For 8 crystals of space group Cmc2_1, the table gives the density and volume per atom. These are calculated values, obtained with MACE-MPA-0 in MACE. The mean atomic mass column is derived from the formula and is not a computed property.

```
crystal   density (g/cm³)  volume per atom (Å³)  mean atomic mass (u)
Li2SiO3               2.4                  10.2                 14.99
Cd3TeSe2              5.3                  32.3                103.80
K2SiO3                2.4                  17.5                 25.71
Li2SnO3               4.0                  12.4                 30.10
Li2PbO3               5.7                  13.0                 44.85
ScNbO4                4.2                  13.2                 33.64
Li2GeO3               3.3                  11.1                 22.42
La2Ti2O7              5.6                  13.0                 44.14
```

The largest volume per atom in the table belongs to Cd3TeSe2, at 32.3 Å³. At the other end, Li2SiO3 has the smallest volume per atom, at 10.2 Å³. Crystals with a higher mean atomic mass tend to have a larger volume per atom as well, though the trend has exceptions. The trend does not hold for Li2PbO3 compared with K2SiO3. Although Li2PbO3 has the higher mean atomic mass, 44.85 u against 25.71 u, its volume per atom of 13.0 Å³ is smaller than the 17.5 Å³ of K2SiO3.